## Table of band gap and electron affinity for sheets that contain chlorine

The table below lists the band gap and electron affinity of 9 sheets that contain chlorine. All values were calculated with LDA in GPAW 26.7.0. Before these calculations, the structures had been relaxed with another method, rev-vdW-DF2.

```
crystal                   form  band gap (eV)  electron affinity (eV)
MgCl2                 3 layers            5.4                   2.860
PbCl2     parallel, Cl over Pb            2.8                   4.357
GeSnPCl               2 layers            1.0                   4.628
MnCl2                 3 layers            1.2                   5.128
CrCl3                 2 layers            1.5                   5.163
MnGeCl6           single layer            0.6                   5.505
CoIrCl6           single layer            1.0                   5.511
Ag2ReCl6              2 layers            0.4                   5.879
NiCl2                 4 layers            0.6                   5.934
```

Broadly, the electron affinity moves against the band gap: a larger band gap mostly goes with a smaller electron affinity. Compare CrCl3 with GeSnPCl: the band gap of CrCl3 is larger (1.5 eV against 1.0 eV), while its electron affinity is larger (5.163 eV against 4.628 eV). This runs against the tendency. The largest electron affinity in the table belongs to NiCl2 (5.934 eV). The smallest electron affinity belongs to MgCl2 (2.860 eV).